**Lattice parameters a of crystals with the spinel structure**

We calculate the lattice parameters a of 8 crystals with the spinel structure with LDA, using the unnamed plane-wave code, and collect the results in the table below. We take the mean atomic mass from the formula, so it does not depend on the calculations.

| crystal | a (Å) | mean atomic mass (u) |
|---|---|---|
| LiCo2O4 | 7.837 | 26.97 |
| ZnAl2O4 | 8.006 | 26.19 |
| MgAl2O4 | 8.023 | 20.32 |
| LiTi2O4 | 8.261 | 23.81 |
| CaCo2O4 | 8.290 | 31.71 |
| MgIn2O4 | 8.857 | 45.42 |
| Fe2CuSe4 | 9.760 | 70.16 |
| V2CuSe4 | 10.134 | 68.76 |

The lattice parameter a and the mean atomic mass follow a common tendency, with a larger lattice parameter a generally going with a higher mean atomic mass. MgAl2O4 departs from this trend: its lattice parameter a is larger than that of LiCo2O4 (8.023 Å against 7.837 Å), yet its mean atomic mass is lower (20.32 u against 26.97 u). The largest lattice parameter a belongs to V2CuSe4, with 10.134 Å. At the other end, the lattice parameter a of LiCo2O4 is smallest, with 7.837 Å.